## Computed maximum zone-centre phonon frequency without LO shift and density of states at the Fermi level across crystals of two elements

This table covers 18 crystals of two elements. Their maximum zone-centre phonon frequency without LO shift and density of states at the Fermi level come from r2SCAN calculations run in the unnamed code.

| crystal | structure | max. phonon at Γ, no LO shift (cm⁻¹) | DOS at the Fermi level (states/eV per atom) |
|---|---|---|---|
| VB | rock salt | 634.94 | 0.23 |
| VC | rock salt | 533.70 | 0.54 |
| TiN | rock salt | 522.87 | 0.41 |
| NbC | rock salt | 512.48 | 0.36 |
| TiC | rock salt | 510.52 | 0.13 |
| Ta2Si | I4/mcm | 436.53 | 0.46 |
| Cr3Si | Pm-3n | 429.57 | 0.65 |
| NbN | rock salt | 384.75 | 0.46 |
| FeNi | P4/mmm | 305.91 | 0.60 |
| FeNi3 | Cu3Au type | 291.95 | 0.62 |
| Ti3Sn | Cu3Au type | 249.26 | 0.93 |
| LaMg7 | P4/mmm | 247.59 | 0.49 |
| YP | rock salt | 236.91 | 0.07 |
| ScAs | rock salt | 234.39 | 0.11 |
| ScSb | rock salt | 209.13 | 0.15 |
| YSe | rock salt | 206.71 | 0.50 |
| InSi | rock salt | 206.21 | 0.47 |
| SiGe | rock salt | 185.46 | 0.43 |

No clear link between the maximum zone-centre phonon frequency without LO shift and the density of states at the Fermi level appears in these data. At 0.93 states/eV per atom, the density of states at the Fermi level of Ti3Sn is the highest in the set, and at 0.07 states/eV per atom, that of YP is the lowest. The maximum zone-centre phonon frequency without LO shift barely differs between Ti3Sn (249.26 cm⁻¹) and LaMg7 (247.59 cm⁻¹), while the density of states at the Fermi level does: 0.93 states/eV per atom against 0.49 states/eV per atom.